# Results: band gap and electron affinity for films with (110) faces

This table holds the band gap and electron affinity of 9 films with (110) faces, calculated with LDA in CP2K.

```
crystal         crystal structure                    film  band gap (eV)  electron affinity (eV)
SnSe(110)               rock salt                  12.6 Å           0.30                    4.31
AlAgSe2(110)                I-42d                  10.4 Å           1.68                    4.18
GeSn(110)             zinc blende         8.6 Å, H-capped           0.89                    3.42
Pb5SeS4(110)               I4/mmm                   5.9 Å           1.21                    3.35
ZnTe(110)             zinc blende                   8.6 Å           1.99                    3.27
Mg2ZnSnO4(110)                  –  8 Å, Sn at the surface           1.84                    2.94
Mg2ZnGeO4(110)                  –  8 Å, Ge at the surface           1.98                    2.27
BP(110)               zinc blende                  14.4 Å           0.27                    5.38
In2SbAs(110)                I-42d                  13.4 Å           0.52                    4.26
```

- The electron affinity ranges from 2.27 eV for Mg2ZnGeO4(110) to 5.38 eV for BP(110).
- As a rule in this table, a larger band gap goes together with a smaller electron affinity.
- AlAgSe2(110) and GeSn(110) go against this. AlAgSe2(110) has the larger band gap of the two, 1.68 eV compared with 0.89 eV, but its electron affinity, 4.18 eV, is larger than the 3.42 eV of GeSn(110).